## Log entry, crystals of space group P-4m2: Fermi velocity and mean nearest-neighbour distance

Below are calculated Fermi velocity and mean nearest-neighbour distance for 12 crystals of space group P-4m2. The method throughout is LDA, and the code is CP2K 2026.2. We list the mean atomic mass for reference only, since it comes from the formula and not from the calculations.

| crystal | mean atomic mass (u) | mean Fermi velocity (×10⁵ m/s) | mean nearest-neighbour distance (Å) |
|---|---|---|---|
| AlSbP2 | 53 | 5.349 | 2.4314 |
| CrCuTe2 | 93 | 4.012 | 2.5459 |
| ZnCuO2 | 40 | 2.190 | 1.9400 |
| MnFeTe2 | 91 | 4.091 | 2.5455 |
| Ni2NF | 38 | 1.740 | 1.8470 |
| Ni2BrN | 53 | 2.347 | 1.9704 |
| GaSbN2 | 55 | 4.246 | 2.0422 |
| GaBiN2 | 77 | 3.868 | 2.0731 |
| Ga2SbN | 69 | 6.486 | 2.2129 |
| Ni2HN | 33 | 1.837 | 1.7103 |
| Ni2NCl | 42 | 1.533 | 1.9343 |
| MoSiC2 | 37 | 3.911 | 1.9188 |

Where the Fermi velocity is higher, the mean nearest-neighbour distance is usually larger too. Take Ga2SbN (Fermi velocity 6.486 ×10⁵ m/s, mean nearest-neighbour distance 2.2129 Å) and CrCuTe2 (Fermi velocity 4.012 ×10⁵ m/s, mean nearest-neighbour distance 2.5459 Å). The first has the higher Fermi velocity, but its mean nearest-neighbour distance is smaller, which goes against the trend. No crystal in the table has a Fermi velocity above that of Ga2SbN (6.486 ×10⁵ m/s) or below that of Ni2NCl (1.533 ×10⁵ m/s). If we take only the 3 crystals that contain antimony, the Fermi velocity averages 5.360 ×10⁵ m/s. Over the remaining crystals it averages 2.837 ×10⁵ m/s.